**Results for crystals that contain antimony: volume per atom and density**

Each row of the table is one of 9 crystals that contain antimony. The columns give the volume per atom and density. All entries were obtained with SOGGA in VASP 6.6.1.

| crystal | volume per atom (Å³) | density (g/cm³) |
|---|---|---|
| Ga4SbAs3 (P-43m) | 23.82 | 5.45 |
| GaSb (zinc blende) | 28.16 | 5.64 |
| GaInSb2 (P-4m2) | 31.18 | 5.70 |
| In3AgSbAsSe2 (Pmm2) | 28.99 | 5.78 |
| ZnIn2SnSb4 (Pmm2) | 32.52 | 5.75 |
| ZnIn2SnSb4 (Amm2) | 32.35 | 5.78 |
| Ga2SbAsN2 (P3m1) | 16.88 | 5.97 |
| InSb (zinc blende) | 34.28 | 5.73 |
| In3AgSb2Se2 (P-4m2) | 30.53 | 5.80 |

The density ranges from 5.45 g/cm³ for Ga4SbAs3 to 5.97 g/cm³ for Ga2SbAsN2. The volumes per atom and the densities of these crystals appear unrelated. Density is the mean atomic mass divided by the volume per atom. With mass in u and volume in Å³, the quotient is multiplied by 1.6605. The result is in g/cm³.